The table lists the effective electron mass, minimum direct gap and effective hole mass of 6 crystals of three elements, calculated with PBEsol+U in VASP. Structures were not relaxed with the method used here but earlier, with PBE. Unlike the other columns, the mean atomic mass is not calculated but taken from the formula.

\begin{tabular}{lrrrr}
\hline
crystal & electron mass (mₑ) & minimum direct gap (eV) & mean atomic mass (u) & hole mass (mₑ) \\
\hline
CuBiS2 (Pnma) & 0.433 & 0.8 & 84.16 & 1.270 \\
HfGeO4 (I4\_1md) & 0.317 & 1.7 & 52.52 & 1.759 \\
YNbO4 (Cmmm) & 0.870 & 2.4 & 40.97 & 2.325 \\
ScBO3 (R-3c) & 1.481 & 4.1 & 20.75 & 1.652 \\
MgZnF4 (P-42\_1m) & 0.505 & 5.2 & 27.61 & 3.106 \\
AlBO3 (R-3c) & 0.854 & 5.8 & 17.16 & 1.264 \\
\hline
\end{tabular}

In this table, no clear link between the effective hole mass and the mean atomic mass can be seen. MgZnF4 has the largest effective hole mass in the table, 3.106 mₑ, and AlBO3 the smallest, 1.264 mₑ. Similar effective hole mass does not mean similar mean atomic mass. For CuBiS2 and AlBO3 the effective hole mass is 1.270 mₑ and 1.264 mₑ, the mean atomic mass 84.16 u and 17.16 u.